For 6 films that contain nitrogen, the density of states near the Fermi level and work function were calculated in Quantum ESPRESSO at the rVV10 level and are listed below. Before these calculations, all structures were relaxed using PBEsol.

```
crystal        crystal structure    film  DOS within 0.2 eV of the Fermi level (states/eV per atom)  work function (eV)
HfN(001)               rock salt  13.5 Å                                                       0.30                 2.7
ZrN(001)               rock salt  13.7 Å                                                       0.31                 2.6
ZrHfN2(110)               P4/mmm  11.3 Å                                                       0.36                 2.7
Hf2NbN3(001)                Immm  19.0 Å                                                       0.42                 4.0
ZrHfTiN3(010)               Imm2   8.9 Å                                                       0.49                 2.7
Mo2N(10-11)                 R-3m  12.3 Å                                                       0.64                 4.3
```

- Of all entries, Mo2N(10-11) has the highest density of states near the Fermi level at 0.64 states/eV per atom, while HfN(001) has the lowest at 0.30 states/eV per atom.
- Density of states near the Fermi level and work function tend to rise together here, with some exceptions.
- Compare ZrN(001) with HfN(001). The density of states near the Fermi level of ZrN(001) is higher (0.31 states/eV per atom against 0.30 states/eV per atom), yet its work function (2.6 eV) is smaller than that of HfN(001) (2.7 eV).